### Minimum direct gap, density and volume per atom of crystals that contain lead

Each row is one of 6 crystals that contain lead, and the columns give its minimum direct gap, density and volume per atom as calculated with vdW-DF-cx using VASP 6.6.1.

| crystal | minimum direct gap (eV) | density (g/cm³) | volume per atom (Å³) |
|---|---|---|---|
| ZnPbS2 (P3m1) | 1.46 | 5.454 | 25.6 |
| ZnPbSe2 (P3m1) | 1.34 | 6.104 | 29.3 |
| ZnPbTe2 (P3m1) | 1.24 | 6.138 | 35.7 |
| PbS (P6_3/mmc) | 1.35 | 6.274 | 31.7 |
| HgPbS2 (P-4m2) | 0.97 | 6.476 | 30.3 |
| TaInPb2O6 (P4/mmm) | 2.32 | 9.684 | 13.8 |

- Compare the volume per atom and minimum direct gap columns: a larger volume per atom tends to go with a smaller minimum direct gap.
- One pair that goes against it is ZnPbTe2 (volume per atom 35.7 Å³, minimum direct gap 1.24 eV) and HgPbS2 (volume per atom 30.3 Å³, minimum direct gap 0.97 eV). ZnPbTe2 has the larger volume per atom, yet its minimum direct gap is larger.
- The largest volume per atom in the table belongs to ZnPbTe2 (35.7 Å³), the smallest to TaInPb2O6 (13.8 Å³).